Results for crystals of two elements: mean nearest-neighbour distance, maximum atomic spin moment and density

Below are 9 crystals of two elements. Their mean nearest-neighbour distance, maximum atomic spin moment and density come from calculations with PBEsol, run in GPAW.

\begin{tabular}{lrrrr}
\hline
crystal & structure & mean nearest-neighbour distance (Å) & max. spin moment of an atom (μB) & density (g/cm³) \\
\hline
MnZn3 & Cu3Au type & 2.6370 & 2.493 & 8.0 \\
CeTe & zinc blende & 3.0675 & 1.196 & 5.0 \\
AlNi3 & P-6m2 & 2.4390 & 0.348 & 7.5 \\
TaFe & CsCl type & 2.6282 & 1.081 & 14.1 \\
CrSb2 & Pnn2 & 2.6493 & 2.311 & 7.5 \\
MnPt & R-3m & 2.6681 & 3.427 & 14.3 \\
Co5Os & R32 & 2.4636 & 1.208 & 12.4 \\
FeCo3 & Pmm2 & 2.4571 & 2.327 & 9.1 \\
Ag3Ir & Pmm2 & 2.7270 & 0.137 & 13.5 \\
\hline
\end{tabular}

The maximum atomic spin moment is largest for MnPt (3.427 μB) and smallest for Ag3Ir (0.137 μB). The density does not follow the maximum atomic spin moment in any obvious way. Neither one rises or falls with the other across the table. CeTe has a maximum atomic spin moment of 1.196 μB and Co5Os one of 1.208 μB, so the two are nearly equal in this respect. Their density tells a different story: 5.0 g/cm³ for CeTe, 12.4 g/cm³ for Co5Os.